# Crystals of space group F222: calculated mean nearest-neighbour distance and lattice parameter b

For 12 crystals of space group F222, the table lists the mean nearest-neighbour distance and lattice parameter b as computed with PBEsol. I ran all calculations in Quantum ESPRESSO 7.5.

```json
[
  {"crystal": "TiNbSi2Ge2", "mean nearest-neighbour distance (Å)": 2.57, "b (Å)": 8.430},
  {"crystal": "SnPb", "mean nearest-neighbour distance (Å)": 3.09, "b (Å)": 8.451},
  {"crystal": "HfTiSi4", "mean nearest-neighbour distance (Å)": 2.58, "b (Å)": 8.381},
  {"crystal": "CuAuHg2Si2", "mean nearest-neighbour distance (Å)": 2.68, "b (Å)": 8.329},
  {"crystal": "HfVAl2Sb2", "mean nearest-neighbour distance (Å)": 2.76, "b (Å)": 9.018},
  {"crystal": "TiSiGe", "mean nearest-neighbour distance (Å)": 2.57, "b (Å)": 8.350},
  {"crystal": "GeSn", "mean nearest-neighbour distance (Å)": 2.78, "b (Å)": 7.617},
  {"crystal": "Zn2CuAuSi2", "mean nearest-neighbour distance (Å)": 2.49, "b (Å)": 7.873},
  {"crystal": "AlIn2Sb2As", "mean nearest-neighbour distance (Å)": 2.80, "b (Å)": 7.832},
  {"crystal": "ScNbSi4", "mean nearest-neighbour distance (Å)": 2.59, "b (Å)": 8.396},
  {"crystal": "Cd2CuAuSi2", "mean nearest-neighbour distance (Å)": 2.65, "b (Å)": 8.180},
  {"crystal": "ScVAl2Sb2", "mean nearest-neighbour distance (Å)": 2.76, "b (Å)": 9.049}
]
```

No consistent trend links the mean nearest-neighbour distance to the lattice parameter b among these crystals. The mean lattice parameter b is 8.633 Å for the 3 crystals that contain antimony and 8.223 Å for those that do not.